### Results for crystals of space group Im-3m, formation energy, density and volume per atom

Below are the formation energy, density and volume per atom for 9 crystals of space group Im-3m, calculated with PBEsol as implemented in GPAW 26.7.0. The mean atomic mass is included for reference and follows from the formula, not from any calculation.

```
crystal    formation energy (eV/atom)  mean atomic mass (u)  density (g/cm³)  volume per atom (Å³)
Sc4Ag3Rh                      −0.4546                  75.8              6.8                18.445
Sc4AgRh3                      −0.7982                  74.6              7.3                16.928
AgTe3                          0.0013                 122.7              7.5                27.071
Ti4Co7Ge6                     −0.5911                  61.2              8.0                12.760
Zr4Co7Ge6                     −0.6972                  71.4              8.5                13.896
Ti3Ru5                        −0.3801                  81.1              9.6                14.044
Hf4Co7Ge6                     −0.6653                  91.9             11.1                13.741
VRh12Sb3                      −0.2941                 103.2             11.7                14.591
Au4Pt                          0.4769                 196.6             15.3                21.389
```

The formation energy spans from −0.7982 eV/atom for Sc4AgRh3 up to 0.4769 eV/atom for Au4Pt. On the whole, a higher mean atomic mass goes along with a higher formation energy in this set. The trend breaks for Sc4AgRh3 relative to Ti4Co7Ge6, where a higher mean atomic mass (74.6 u rather than 61.2 u) comes with a formation energy that is lower, namely −0.7982 eV/atom rather than −0.5911 eV/atom. The series Ti4Co7Ge6 −0.5911 eV/atom, Zr4Co7Ge6 −0.6972 eV/atom, Hf4Co7Ge6 −0.6653 eV/atom changes only one element, moving down a group, but the formation energy does not follow a single direction.